Lattice parameter c and density of crystals of space group P6/mmm that contain rhodium

Calculated with PBEsol in VASP, the lattice parameter c and density of 9 crystals of space group P6/mmm that contain rhodium are summarized in the following table. The mean atomic mass is not a calculated quantity but follows directly from the chemical formula.

| crystal | c (Å) | density (g/cm³) | mean atomic mass (u) |
|---|---|---|---|
| RhPb | 4.44 | 12.51 | 155 |
| RhSn | 4.30 | 9.62 | 111 |
| LaRh5 | 4.29 | 10.71 | 109 |
| YRh5 | 4.27 | 10.23 | 101 |
| GdRh5 | 4.27 | 11.32 | 112 |
| YNi3Rh2 | 4.11 | 9.05 | 78 |
| LaGa2Rh3 | 3.82 | 9.49 | 98 |
| LaRh3B2 | 3.13 | 9.72 | 78 |
| LuRh3B2 | 3.10 | 11.03 | 84 |

At 4.44 Å, the lattice parameter c of RhPb is the largest in the table. That of LuRh3B2, 3.10 Å, is the smallest. A larger lattice parameter c is, for most entries, accompanied by a higher mean atomic mass. Exceptions do occur. LaRh5 has a larger lattice parameter c than GdRh5 (4.29 Å against 4.27 Å), yet its mean atomic mass is lower (109 u against 112 u).